### Computed formation energy, Young's modulus and mean nearest-neighbour distance for crystals of four elements

Below are 7 crystals of four elements. The columns give their formation energy, Young's modulus and mean nearest-neighbour distance. These values come from PET-OMat-S calculations in UPET.

```
crystal      structure  formation energy (eV/atom)  Young's modulus (GPa)  mean nearest-neighbour distance (Å)
CsSnI2Br        P4/mmm                      -1.171                     20                                 3.30
CaMg2AsP          P3m1                      -0.950                     91                                 2.71
Ti2NiRuSi2      P2_1/m                      -0.811                    200                                 2.44
Mg3Cd4Te6Se         Cm                      -0.667                     35                                 2.78
Mn5Fe5Si2B4         Cm                      -0.408                    305                                 2.11
AlGa2In3P6        P31m                      -0.326                     95                                 2.43
SiGe3Pb4C8       I-4m2                       0.947                    216                                 2.06
```

SiGe3Pb4C8 has the highest formation energy in the table, at 0.947 eV/atom. CsSnI2Br has the lowest, at -1.171 eV/atom. Crystals with a higher formation energy mostly have a smaller mean nearest-neighbour distance. This is a tendency, not a strict rule. Mg3Cd4Te6Se and CaMg2AsP go against this tendency. Mg3Cd4Te6Se has the higher formation energy, -0.667 eV/atom against -0.950 eV/atom. Yet its mean nearest-neighbour distance is larger, 2.78 Å against 2.71 Å.